**Table of formation energy, elastic constant C11 and elastic constant C12 for crystals of space group P-43m**

We calculated the formation energy, elastic constant C11 and elastic constant C12 of 14 crystals of space group P-43m with PET-MAD-S 1.6, using UPET. The table collects the results.

| crystal | formation energy (eV/atom) | C11 (GPa) | C12 (GPa) |
|---|---|---|---|
| LiGaF4 | -2.908 | 65 | 40.9 |
| Y4P2Se3 | -1.468 | 78 | 32.4 |
| Y4Sb2Te3 | -0.994 | 27 | 41.7 |
| Mg4HfN4 | -0.955 | 245 | 75.6 |
| Ti4PdPt3Sn4 | -0.849 | 197 | 100.1 |
| Mg4TiN4 | -0.801 | 246 | 71.1 |
| NbCu3S4 | -0.740 | 94 | 13.2 |
| Al4Sb3As | -0.326 | 81 | 41.0 |
| In4SbP3 | -0.294 | 81 | 47.0 |
| Al3SbAs4 | -0.247 | 73 | 50.5 |
| Zr4GeC3 | -0.241 | 182 | 105.4 |
| Hg4SeS3 | -0.231 | 60 | 47.5 |
| BaNaGa3P4 | -0.211 | 63 | 37.9 |
| Si7C | 0.166 | 171 | 73.5 |

The formation energy ranges from -2.908 eV/atom for LiGaF4 up to 0.166 eV/atom for Si7C. Sorting by formation energy does not bring the elastic constant C12 into any clear order.